Net spin moment per atom and formation energy calculated for crystals of space group C2/m

The table gives the net spin moment per atom and formation energy calculated for 13 crystals of space group C2/m. The calculations were performed with VASP 6.6.1 at the PBE+U level. The mean atomic mass in the table is not a result of the calculations but follows directly from the chemical formula.

| crystal | net moment per atom (μB) | mean atomic mass (u) | formation energy (eV/atom) |
|---|---|---|---|
| Cr2Ge2O7 | 0.000 | 32.8 | −2.140 |
| V7AgO12 | 0.000 | 32.8 | −2.222 |
| FeAgS2O8 | 0.000 | 29.7 | −1.665 |
| Sr2CoSbO6 | 0.000 | 45.2 | −2.376 |
| K3V2SbO6 | 0.000 | 36.4 | −2.004 |
| NbCo2WO8 | 0.005 | 43.6 | −2.062 |
| Rb2K2Ni3O6 | 0.154 | 40.1 | −1.263 |
| Li3Mn4NiO8 | 0.188 | 26.7 | −2.020 |
| Rb2Fe3AgF12 | 0.278 | 37.5 | −2.635 |
| K3V2CoO8 | 0.286 | 29.0 | −2.163 |
| GdPd3As2 | 0.399 | 104.4 | −0.782 |
| GdAgW2O8 | 0.583 | 63.4 | −2.373 |
| Cr3Fe2PdO8 | 1.143 | 35.9 | −1.851 |

The mean atomic mass of K3V2SbO6 and Cr3Fe2PdO8 is almost the same (36.4 u and 35.9 u), but their net spin moment per atom differs clearly (0.000 μB and 1.143 μB). For the crystals in the table, the mean atomic mass gives no clear indication of the net spin moment per atom.

Calculations of this kind do not establish whether all of these crystals can be made, and some of them exist only on paper.